Below are net spin moment per atom and density of states near the Fermi level for 13 films with (010) faces. Every value is a calculated result. The calculations used PBEsol and were run in Quantum ESPRESSO.

| crystal | crystal structure | film | net moment per atom (μB) | DOS within 0.2 eV of the Fermi level (states/eV per atom) |
|---|---|---|---|---|
| FeCo2Ru(010) | – | 8 Å, Ru at the surface | 1.779 | 1.282 |
| Fe2Co2NiPt(010) | Amm2 | 5.5 Å | 1.793 | 1.127 |
| Fe3Co2(010) | Fmmm | 7.9 Å | 2.275 | 1.067 |
| FeNiPd(010) | Imm2 | 8.8 Å | 1.343 | 1.050 |
| Ti2Ru2SeO7(010) | – | 13 Å, Se at the surface | 0.119 | 0.608 |
| FeSiGe(010) | Ima2 | 5.7 Å | 0.350 | 0.586 |
| V2CoSe4(010) | C2/m | 5.0 Å | 0.143 | 0.578 |
| Mn2AsP(010) | Pmc2_1 | 17.7 Å | 0.864 | 0.573 |
| TiRuO4(010) | Cmmm | 13.2 Å | 0.133 | 0.542 |
| Ti3CrCN3(010) | Cm | 4.5 Å | 0.047 | 0.540 |
| Zr2VN3(010) | Immm | 6.7 Å | 0.043 | 0.499 |
| HfVO4(010) | Cmmm | 9.9 Å | 0.167 | 0.382 |
| Zr2Ti2CrN5(010) | Immm | 8.7 Å | 0.280 | 0.375 |

As a rule, the density of states near the Fermi level is higher in crystals whose net spin moment per atom is larger. Compare Zr2Ti2CrN5(010) with Ti2Ru2SeO7(010). The net spin moment per atom is 0.280 μB for Zr2Ti2CrN5(010) and 0.119 μB for Ti2Ru2SeO7(010), so it is larger for Zr2Ti2CrN5(010). The density of states near the Fermi level is 0.375 states/eV per atom for Zr2Ti2CrN5(010) and 0.608 states/eV per atom for Ti2Ru2SeO7(010), which is lower for Zr2Ti2CrN5(010). The 5 crystals that contain iron have a mean density of states near the Fermi level of 1.022 states/eV per atom. The other crystals have a mean density of states near the Fermi level of 0.512 states/eV per atom.